## Lattice parameter c and mean nearest-neighbour distance of crystals of the CdI2 type

Each row of the table is one of 8 crystals of the CdI2 type, and the columns give the lattice parameter c and mean nearest-neighbour distance. These values were obtained by calculation with LDA in Quantum ESPRESSO.

<table>
<tr><th>crystal</th><th>c (Å)</th><th>mean nearest-neighbour distance (Å)</th></tr>
<tr><td>TiTe2</td><td>6.3310</td><td>2.720</td></tr>
<tr><td>TaSe2</td><td>6.0927</td><td>2.568</td></tr>
<tr><td>NbSe2</td><td>6.0489</td><td>2.574</td></tr>
<tr><td>WS2</td><td>5.8532</td><td>2.402</td></tr>
<tr><td>NbS2</td><td>5.6705</td><td>2.451</td></tr>
<tr><td>Sc2C</td><td>5.5647</td><td>2.236</td></tr>
<tr><td>Nb2C</td><td>4.9135</td><td>2.169</td></tr>
<tr><td>PdS2</td><td>4.4057</td><td>2.378</td></tr>
</table>

There is a tendency here, though not a strict law. A larger mean nearest-neighbour distance generally goes with a larger lattice parameter c. The trend breaks for NbSe2 and TaSe2: NbSe2 has a larger mean nearest-neighbour distance (2.574 Å, against 2.568 Å for TaSe2), but the lattice parameter c of NbSe2 is smaller, at 6.0489 Å against 6.0927 Å. For mean nearest-neighbour distance, the table runs from 2.169 Å for Nb2C up to 2.720 Å for TiTe2.